Table of point defects in crystals that contain barium with change in volume per atom, gap between filled and empty levels and distance to the site's neighbours

For 10 point defects in crystals that contain barium I ran PBEsol calculations in Quantum ESPRESSO 7.5. The table gives the resulting change in volume per atom, gap between filled and empty levels and distance to the site's neighbours.

| crystal | crystal structure | defect | change in volume (%) | gap between filled and empty levels (eV) | mean distance to neighbours (Å) |
|---|---|---|---|---|---|
| BaAlBO3F2 | P-62c | Sr-doped, cell of 48 atoms | −1.44 | 6.209 | 2.81 |
| BaH2 | Pnma | Sr-doped, cell of 24 atoms | −2.48 | 2.477 | 2.65 |
| Ba2SiTe4 | P2_1/m | Sr-doped, cell of 28 atoms | −0.87 | 0.854 | 3.43 |
| BaSrO2 | P-6m2 | N-doped, cell of 36 atoms | 0.67 | 0.502 | 2.68 |
| BaI2 | P-62m | 5.56% Te | −0.19 | 0.493 | 3.90 |
| Ba2SiO4 | Pnma | La-doped, cell of 28 atoms | −0.34 | 0.090 | 2.42 |
| BaNaSrClO6 | F-43m | Ca-doped, cell of 40 atoms | 1.54 | 0.000 | 2.24 |
| BaTiO3 | R3m | 16.7% N | 1.07 | 0.000 | 2.04 |
| BaPbS2 | R-3m | Sb-doped, cell of 28 atoms | 1.77 | 0.000 | 3.20 |
| BaSnO3 | cubic perovskite | Nb-doped, cell of 35 atoms | 1.34 | 0.000 | 1.99 |

The gap between filled and empty levels and the change in volume per atom tend to move in opposite directions here. Compare N-doped BaSrO2 and La-doped Ba2SiO4. The gap between filled and empty levels of N-doped BaSrO2 is larger (0.502 eV against 0.090 eV), but its change in volume per atom, 0.67 %, is larger than that of La-doped Ba2SiO4, −0.34 %.